We calculated the maximum gap near the Fermi level, outward shift of the neighbours and defect formation energy of 14 point defects in crystals that contain aluminium with PBEsol, using VASP 6.6.1. The results are given in the table.

| crystal | crystal structure | defect | max. gap near the Fermi level (eV) | mean outward shift of neighbours (Å) | defect formation energy (eV) |
|---|---|---|---|---|---|
| Sc2AlGaO6 | R3 | Al-on-Ga antisite, cell of 40 atoms | 4.4 | −0.1 | −2.8 |
| AlBN2 | P3m1 | Al vacancy, −1% biaxial strain in the (0001) plane, cell of 35 atoms | 3.2 | 0.0 | 7.6 |
| AlGa3O6 | R3 | Al vacancy, cell of 39 atoms | 3.1 | 0.2 | 12.3 |
| GaAl3N4 | P3m1 | Ga-on-Al antisite (site 1 of 3), +3% biaxial strain in the (0001) plane, cell of 32 atoms | 2.8 | 0.0 | 1.7 |
| Al2GaInO6 | Cm | In-on-Al antisite (site 1 of 2), cell of 30 atoms | 2.6 | 0.2 | 4.4 |
| Al2GaN3 | Cm | Al vacancy (site 4 of 4), cell of 35 atoms | 2.4 | 0.2 | 9.5 |
| GaAlN2 | R-3m | Ga-on-Al antisite, cell of 32 atoms | 1.7 | 0.0 | 2.5 |
| AlGa5P6 | Pm | Ga vacancy (site 5 of 5), cell of 23 atoms | 1.2 | −0.1 | 4.1 |
| AlInAsP | Cm | In-on-Al antisite (next to 1 As and 3 P), cell of 36 atoms | 1.0 | 0.1 | 0.6 |
| Al2InN3 | P3m1 | N vacancy (site 3 of 6), cell of 47 atoms | 1.0 | 0.0 | 1.4 |
| Al2Ga3As3P2 | R3m | As-on-P antisite (next to 3 Al and 1 Ga), cell of 30 atoms | 0.9 | 0.1 | 0.2 |
| AlGa4In3N8 | Pm | Al-on-Ga antisite (site 2 of 4), cell of 32 atoms | 0.8 | 0.0 | −1.6 |
| InAlN2 | Cm | In vacancy (site 1 of 3), cell of 35 atoms | 0.7 | 0.1 | 6.1 |
| YSc2Al2N5 | R3m | Sc vacancy (site 1 of 2), cell of 39 atoms | 0.5 | 0.1 | 9.8 |

The Al-on-Ga antisite in Sc2AlGaO6 has the largest maximum gap near the Fermi level, at 4.4 eV, and the Sc vacancy in YSc2Al2N5 the smallest, at 0.5 eV. Across the table, the outward shift of the neighbours does not predict the maximum gap near the Fermi level in any clear way. The 3 crystals that contain oxygen have a mean maximum gap near the Fermi level of 3.4 eV. The others have a mean of 1.5 eV. Defect energies are given for neutral defects, with atoms exchanged with the pure elements.